We calculated the maximum atomic spin moment, defect formation energy and maximum gap near the Fermi level of 13 point defects in crystals that contain silicon with PBEsol, using ABINIT 10.8.3. The results are listed below.

```
crystal     crystal structure                                      defect  max. spin moment of an atom (μB)  defect formation energy (eV)  max. gap near the Fermi level (eV)
SiGe3Sn2N8               C2/m  Ge vacancy (6-fold site), cell of 27 atoms                               0.5                           6.8                               0.579
SiO2                       P1  Si vacancy (site 3 of 4), cell of 23 atoms                               0.6                          14.6                               3.536
Ge2SiN4                 I-42d                Si vacancy, cell of 27 atoms                               0.3                          10.8                               1.710
ZrHfSi2O8               I-4m2  Si vacancy (site 1 of 2), cell of 35 atoms                               0.7                          15.4                               3.764
Si3N4                   I-43d            N interstitial, cell of 29 atoms                               0.4                           4.7                               2.044
Si5GeN8                    Pm   N vacancy (site 2 of 8), cell of 27 atoms                               0.2                           5.4                               1.499
Si3Ge3N8                   R3  N vacancy (next to 3 Ge), cell of 27 atoms                               0.1                           2.7                               1.558
Zr3Si3N8                   R3                Zr vacancy, cell of 27 atoms                               0.3                          11.1                               1.933
Si4SnC5                   I-4                Si vacancy, cell of 29 atoms                               0.5                           8.1                               0.547
HfSi4GeN8                 I-4                Si vacancy, cell of 27 atoms                               0.7                          10.4                               1.768
SiGeN2O                  P2_1                Si vacancy, cell of 29 atoms                               0.9                          13.2                               2.797
Ba3Si6N4O9                 P3   N vacancy (site 1 of 2), cell of 43 atoms                               0.1                           6.2                               3.018
SiGe2SnO8                Immm                Ge vacancy, cell of 35 atoms                               0.6                          11.3                               1.803
```

Crystals with a larger maximum atomic spin moment mostly have a higher defect formation energy as well. The Ge vacancy in SiGe3Sn2N8 and the Si vacancy in Ge2SiN4 run counter to this tendency. The maximum atomic spin moment of the Ge vacancy in SiGe3Sn2N8 (0.5 μB) exceeds that of the Si vacancy in Ge2SiN4 (0.3 μB), whereas the defect formation energy of the Ge vacancy in SiGe3Sn2N8 (6.8 eV) is lower than that of the Si vacancy in Ge2SiN4 (10.8 eV). Likewise, the defect formation energy of the Si vacancy in Si4SnC5 is lower than that of the Zr vacancy in Zr3Si3N8 (8.1 eV against 11.1 eV), even though the Si vacancy in Si4SnC5 has the larger maximum atomic spin moment, 0.5 μB against 0.3 μB.

Defect energies are given for neutral defects, with atoms exchanged with the pure elements.